For this exercise we took 10 crystals that contain barium and calculated their band gap, volume per atom, density and maximum atomic spin moment with HSE06, using the unnamed plane-wave code. The results are in the table.

| crystal | structure | band gap (eV) | volume per atom (Å³) | density (g/cm³) | max. spin moment of an atom (μB) |
|---|---|---|---|---|---|
| BaMnF6 | Fm-3m | 5.68 | 21.10 | 3.01 | 2.66 |
| Ba2CuP2O8 | C2/m | 3.65 | 16.10 | 4.19 | 0.77 |
| Ba2LaRuO6 | P-1 | 2.21 | 15.52 | 6.53 | 1.89 |
| Ba2Al3FeO8 | P3 | 4.80 | 15.31 | 4.18 | 3.93 |
| Ba2TlRuO6 | Fm-3m | 1.45 | 14.30 | 7.85 | 1.84 |
| BaCoF6 | R-3m | 2.81 | 14.29 | 4.50 | 3.61 |
| BaFeO3 | cubic perovskite | 0.00 | 12.24 | 6.54 | 3.73 |
| BaCaGaRuO6 | F-43m | 2.07 | 11.98 | 6.16 | 1.79 |
| Ba2SrFe3O9 | P-3m1 | 0.00 | 11.92 | 6.26 | 3.72 |
| Ba2RuBO6 | Fm-3m | 1.55 | 11.20 | 7.15 | 1.70 |

- Of all the crystals, Ba2TlRuO6 had the highest density (7.85 g/cm³), while BaMnF6 had the lowest (3.01 g/cm³).
- As a rule, a larger band gap went along with a lower density in this table. The rule was a tendency, and it had exceptions.
- The trend did not hold for every pair. Ba2RuBO6 had the larger band gap (1.55 eV against 0.00 eV), yet its density (7.15 g/cm³) was higher than that of Ba2SrFe3O9 (6.26 g/cm³).
- We split the table into two groups. The 4 crystals that contain ruthenium had a mean density of 6.92 g/cm³, and the rest had a mean of 4.78 g/cm³.

Calculations like these did not tell us whether all of these crystals can actually be made. Some of them exist only on paper.